## Table of electron affinity, ionisation energy and minimum direct gap for films that contain oxygen

Below are 18 films that contain oxygen with their electron affinity, ionisation energy and minimum direct gap, all computed with HSEsol using VASP 6.6.1. The calculations use structures relaxed previously with PBE.

```
crystal,crystal structure,film,electron affinity (eV),ionisation energy (eV),minimum direct gap (eV)
Sr3Ca2O5(001),–,"13 Å, Ca at the surface",1.274,5.321,4.14
LaCuO2(11-20),–,"8 Å, La at the surface",1.362,4.924,3.62
NaLaO2(110),I4_1/amd,6.8 Å,1.477,4.631,3.22
Al2O3(100),C2/m,17.4 Å,2.255,8.205,6.16
MgZnO2(11-20),R3m,4.9 Å,3.122,6.673,3.70
ZrTiO4(100),I-4m2,3.9 Å,3.161,8.345,5.50
NaAgO(110),half-Heusler,8.1 Å,3.170,4.223,1.05
LaInCu2O4(11-20),–,"8 Å, In at the surface",3.440,6.147,2.71
Mg3SeO2(11-20),P-3m1,9.9 Å,3.743,4.361,0.62
InCuO2(11-20),P6_3/mmc,8.4 Å,4.113,5.541,1.44
Hf2Sn3O10(110),–,"7 Å, Hf at the surface",4.171,7.289,3.12
MgGeO3(001),C2/c,10.3 Å,4.171,7.920,3.77
HfTiO4(100),P-42_1m,9.5 Å,4.191,8.736,4.55
TiO2(010),Pbca,4.6 Å,4.373,9.258,4.91
Ge6Sb2N4O3(110),–,"9 Å, Sb at the surface",4.450,5.328,1.69
GeO2(0001),P3_121,9.6 Å,4.581,9.662,5.11
SiO2(0001),P3_221,5.5 Å,4.588,9.603,5.10
Ge6As2N4O3(110),–,"9 Å, As at the surface",5.016,5.959,1.15
```

On the whole, the ionisation energy is higher for crystals whose minimum direct gap is larger. An exception: Sr3Ca2O5(001) has a larger minimum direct gap than Hf2Sn3O10(110) (4.14 eV against 3.12 eV), yet its ionisation energy is lower (5.321 eV against 7.289 eV). If the table is split, the 3 crystals that contain titanium come to a mean minimum direct gap of 4.99 eV, the rest to 3.11 eV.